## Table of band gap and ionisation energy for films with (0001) faces

This table covers 7 films with (0001) faces. Their band gap and ionisation energy were calculated with PBE using SIESTA.

```
crystal       crystal structure    film  band gap (eV)  ionisation energy (eV)
SiO2(0001)               P3_221  10.9 Å           3.68                    8.37
Al2O3(0001)                R-3c   4.4 Å           3.51                    5.67
Ga2O3(0001)                R-3c   9.1 Å           2.61                    6.82
Y2O3(0001)                 R-3c   5.1 Å           2.57                    3.17
GaInO3(0001)                R-3  14.3 Å           1.60                    6.05
Li3Sb(0001)            P6_3/mmc   4.2 Å           1.59                    2.70
TiC(0001)              P6_3/mmc   4.3 Å           0.86                    4.10
```

Between TiC(0001), at 0.86 eV, and SiO2(0001), at 3.68 eV, lie all other band gaps of the table. A larger band gap goes, on the whole, with a higher ionisation energy. Al2O3(0001) runs against this tendency: its band gap of 3.51 eV is larger than that of Ga2O3(0001) (2.61 eV), yet its ionisation energy, 5.67 eV, is lower than the 6.82 eV of Ga2O3(0001). Close in band gap at 2.61 eV and 2.57 eV, Ga2O3(0001) and Y2O3(0001) stand well apart in ionisation energy, at 6.82 eV and 3.17 eV.